Crystals of four elements: mean nearest-neighbour distance, shear modulus, elastic constant C12 and density

Consider 9 crystals of four elements. For each of them, mean nearest-neighbour distance, shear modulus, elastic constant C12 and density were calculated with MACE-MPA-0+D3(BJ), using MACE 0.3.16, and the results are collected in the table.

```
crystal,structure,mean nearest-neighbour distance (Å),shear modulus (GPa),C12 (GPa),density (g/cm³)
Lu2ScGaO6,P-6m2,2.03,75,134.51,7.5
LaYAl2O6,P-3m1,1.95,51,129.42,5.0
Y2ScAlO6,P-6m2,2.01,68,118.76,4.5
LaTaSn2O6,R-3,2.13,16,109.44,7.0
AlGaAu2O4,R-3m,2.01,62,104.01,9.8
Cs2TaNbO6,P4/mmm,2.24,109,93.73,7.4
BaZr2PbO6,Fm-3m,2.28,84,89.80,6.9
Be2SiGeP4,I-4,2.17,54,76.77,3.0
Ga2In3As3P2,R3m,2.49,25,46.77,5.1
```

Next, set elastic constant C12 against mean nearest-neighbour distance. On the whole, the crystals with a higher elastic constant C12 are those with a smaller mean nearest-neighbour distance. Against the tendency, Lu2ScGaO6 combines a higher elastic constant C12 than Y2ScAlO6 (134.51 GPa against 118.76 GPa) with a mean nearest-neighbour distance that is larger (2.03 Å against 2.01 Å).